## Shear modulus, maximum zone-centre phonon frequency without LO shift, mean nearest-neighbour distance and elastic constant C11 of crystals of space group P4mm that contain nickel: calculated values

We consider 7 crystals of space group P4mm that contain nickel. For each of them, shear modulus, maximum zone-centre phonon frequency without LO shift, mean nearest-neighbour distance and elastic constant C11 were calculated with MEAM, using LAMMPS 22 Jul 2025.

| crystal | shear modulus (GPa) | max. phonon at Γ, no LO shift (cm⁻¹) | mean nearest-neighbour distance (Å) | C11 (GPa) |
|---|---|---|---|---|
| MnFeCo3Ni3 | 79.20 | 291.8 | 2.4942 | 266.15 |
| Fe3Co3Ni4 | 77.71 | 286.3 | 2.4806 | 337.91 |
| FeCoNi2 | 74.17 | 303.8 | 2.4691 | 348.36 |
| Mn3Co3Ni4 | 70.73 | 287.8 | 2.5057 | 293.15 |
| MnFeNi2 | 59.62 | 280.3 | 2.5036 | 282.42 |
| Fe4CoNi3 | 58.98 | 288.3 | 2.4851 | 318.24 |
| CrFeNi2 | 58.78 | 270.9 | 2.4994 | 299.88 |

The elastic constant C11 ranges from 266.15 GPa for MnFeCo3Ni3 to 348.36 GPa for FeCoNi2. So FeCoNi2 has the highest value, and MnFeCo3Ni3 has the lowest. There is a general trend between the elastic constant C11 and the mean nearest-neighbour distance. It is not strict, but a higher elastic constant C11 mostly means a smaller mean nearest-neighbour distance. An example against the trend is Mn3Co3Ni4 compared with MnFeCo3Ni3. With 293.15 GPa against 266.15 GPa, Mn3Co3Ni4 has the higher elastic constant C11. Its mean nearest-neighbour distance, however, is larger: 2.5057 Å against 2.4942 Å. Some crystals here contain manganese, namely 3 of them. Their elastic constant C11 averages 280.57 GPa. The rest average 326.10 GPa.